## Elastic constant C44, elastic constant C11, density and shear modulus in crystals of space group Fm-3m, calculated values

The table lists the elastic constant C44, elastic constant C11, density and shear modulus of 12 crystals of space group Fm-3m, calculated with PET-OMat-S in UPET.

```
crystal     C44 (GPa)  C11 (GPa)  density (g/cm³)  shear modulus (GPa)
K2CuPbBr6        4.85       34.5              4.1                 5.65
Rb2SiF6          7.68       27.9              3.3                 7.53
Rb2CuPbBr6       8.47       33.2              4.5                 7.55
Cs2CuPbBr6       9.94       30.0              4.9                 7.25
Cs2AlAgBr6      10.23       25.2              4.5                 5.85
Li6MnCl8        21.28       42.5              2.3                17.04
AlAg7           39.04      108.3              9.3                25.16
La2TiVO6        42.10      318.5              6.3                61.59
Ba2MnTeO6       73.85      171.2              6.3                59.71
Sr2FeSeO6       75.68      198.3              5.5                66.36
Cr3Si          122.21      235.3              6.5                90.11
Co7W           155.98      262.9             10.9               104.20
```

The elastic constant C44 ranges from 4.85 GPa for K2CuPbBr6 to 155.98 GPa for Co7W. The shear modulus and the elastic constant C44 mostly rise together across the table.

Compared with Cs2AlAgBr6, Rb2SiF6 has the higher shear modulus (7.53 GPa against 5.85 GPa) and still the lower elastic constant C44 (7.68 GPa against 10.23 GPa). The series K2CuPbBr6 4.85 GPa, Rb2CuPbBr6 8.47 GPa, Cs2CuPbBr6 9.94 GPa changes a single element down its group, and the elastic constant C44 increases throughout. Crystals that contain bromine, 4 in number, average 8.37 GPa in elastic constant C44. The remaining ones average 67.23 GPa.